**Crystals of four elements: elastic constant C44 and elastic constant C33**

This table covers 15 crystals of four elements. It shows elastic constant C44 and elastic constant C33. Each value is a PBEsol result from the unnamed code.

```
crystal      structure  C44 (GPa)  C33 (GPa)
ZrTaVN3            P-6        139     606.86
Hf2TiNbN4        I-4m2        122     648.98
ZrTiNb2N4        I-4m2        108     676.97
TiTaNbAl5       P4/mmm         99     231.62
AlGaInN3        P6_3mc         68     344.72
Al2Ga4P3N3        P3m1         53     246.08
Ga5SbAsP3          R3m         38     146.73
MgCd2HgS4        I-42m         26      73.65
GaInSbAs           R3m         25     105.01
NaLiTa2O6           R3         22      96.53
Zn5CdTe5Se        P3m1         18      99.25
Cd5HgSe3S3        P3m1         14      88.81
Mg4Zn3CdTe8        R3m         13      71.05
LiTaCu2Se4       P-42m          5      33.42
Rb4VGaF12        P-3m1          2      13.47
```

Look at elastic constant C33 and elastic constant C44 side by side. A higher elastic constant C33 usually comes with a higher elastic constant C44. One exception is Zn5CdTe5Se compared with MgCd2HgS4. The elastic constant C33 of Zn5CdTe5Se is higher (99.25 GPa against 73.65 GPa). Its elastic constant C44, 18 GPa, is still lower than the 26 GPa of MgCd2HgS4. A mean elastic constant C33 of 504.72 GPa holds for the 5 crystals that contain nitrogen. The remaining crystals average 95.95 GPa.